## Substitution energy, change in volume per atom and distance to the site's neighbours of point defects in crystals that contain tungsten

Calculations with r2SCAN+SOC, run in the unnamed code, supply the substitution energy, change in volume per atom and distance to the site's neighbours of the 9 point defects in crystals that contain tungsten in the table.

| crystal | crystal structure | defect | substitution energy (eV) | change in volume (%) | mean distance to neighbours (Å) |
|---|---|---|---|---|---|
| WMoO6 | P4cc | Nb-doped, cell of 32 atoms | -0.553 | 4.9 | 1.9216 |
| Ti3WC4 | R-3m | Hf-doped, cell of 32 atoms | 0.203 | 1.5 | 2.2254 |
| WN | WC type | Zr-doped, cell of 36 atoms | -3.836 | 1.0 | 2.2407 |
| WSi4C5 | R3m | Nb-doped, cell of 40 atoms | -1.011 | 0.7 | 2.1432 |
| W2B | I4/mcm | Nb-doped, cell of 24 atoms | -0.489 | 0.7 | 2.7808 |
| W2MoSi6 | C222 | Nb-doped, cell of 36 atoms | -0.316 | 0.7 | 2.6305 |
| WSi2 | I4/mmm | Rh-doped, cell of 48 atoms | 2.232 | 0.6 | 2.6167 |
| W | bcc | Na-doped, cell of 32 atoms | 3.845 | 0.2 | 2.7857 |
| Ta15W | Pm-3m | V-doped, cell of 32 atoms | 0.313 | -0.8 | 2.8297 |

Nb-doped WMoO6 has the smallest distance to the site's neighbours of the set and V-doped Ta15W the largest, with 1.9216 Å and 2.8297 Å. The change in volume per atom and the distance to the site's neighbours mostly move in opposite directions in this table. Zr-doped WN and Nb-doped WSi4C5 run against this trend: Zr-doped WN has the larger change in volume per atom (1.0 % against 0.7 %), yet its distance to the site's neighbours is larger, 2.2407 Å against 2.1432 Å. The defect energies refer to neutral defects, with atoms exchanged with the pure elements.